For 12 crystals of space group P-6m2 that contain oxygen, the table gives the elastic constant C44, density and elastic constant C13 as calculated with MACE-MPA-0 in MACE.

| crystal | C44 (GPa) | density (g/cm³) | C13 (GPa) |
|---|---|---|---|
| KCa4AsO3 | 12.8 | 2.456 | 15.3 |
| RbCa4AsO3 | 6.8 | 2.725 | 11.3 |
| CsCa4AsO3 | 11.0 | 2.931 | 14.8 |
| Sc2AlInO6 | 82.9 | 4.511 | 110.0 |
| KZn4AsO3 | 14.9 | 4.528 | 26.7 |
| Y4P2O3 | 25.7 | 4.635 | 72.2 |
| Y2MnCrO6 | 82.1 | 4.873 | 126.0 |
| Al2GaInO6 | 79.2 | 4.950 | 81.0 |
| MgIn2SiO6 | 73.1 | 5.301 | 102.5 |
| MgIn2GeO6 | 70.3 | 5.697 | 100.4 |
| ZnGa2SnO6 | 31.1 | 5.801 | 88.2 |
| ScTaBO | 126.1 | 8.874 | 174.8 |

As a tendency, the elastic constant C13 is higher in those crystals whose density is higher. Al2GaInO6 and Sc2AlInO6 go against this tendency: Al2GaInO6 has the higher density of the two (4.950 g/cm³ against 4.511 g/cm³), yet its elastic constant C13, 81.0 GPa, is lower than that of Sc2AlInO6, 110.0 GPa.

Sc2AlInO6 and KZn4AsO3 have nearly the same density, 4.511 g/cm³ and 4.528 g/cm³, but clearly different elastic constant C13: 110.0 GPa against 26.7 GPa. A mean density of 2.704 g/cm³ is found for the 3 crystals that contain calcium, compared with 5.463 g/cm³ for the rest. Along KCa4AsO3 2.456 g/cm³, RbCa4AsO3 2.725 g/cm³, CsCa4AsO3 2.931 g/cm³, where a single element moves down its group, the density grows at every step.